**Crystals of space group R3 that contain oxygen: band gaps**

Using the unnamed code at the r2SCAN level, we calculated the band gaps of 10 crystals of space group R3 that contain oxygen. The values are listed below. Before these calculations, all structures were relaxed using PBE. The mean atomic mass is determined by the formula and does not depend on the calculations. Some of the crystals considered here are hypothetical, and calculations of this sort do not reveal which of them could be made.

```
crystal    band gap (eV)  mean atomic mass (u)
Al3GaO6              5.3                 24.67
VAlNi2O6             0.6                 29.13
Co3NiO6              0.0                 33.15
Mg2GeSnO6            3.6                 33.59
Zn2SiSnO6            2.5                 37.35
TiFe2BiO6            0.0                 46.45
TiIn3O6              0.0                 48.83
Cd2GeSnO6            1.7                 51.22
HfZn2SnO6            3.1                 52.40
MnBiO3               0.5                 62.38
```

The 4 crystals that contain tin have a mean band gap of 2.7 eV, compared with 1.1 eV for the others. In this table there is no clear relation between the band gap and the mean atomic mass.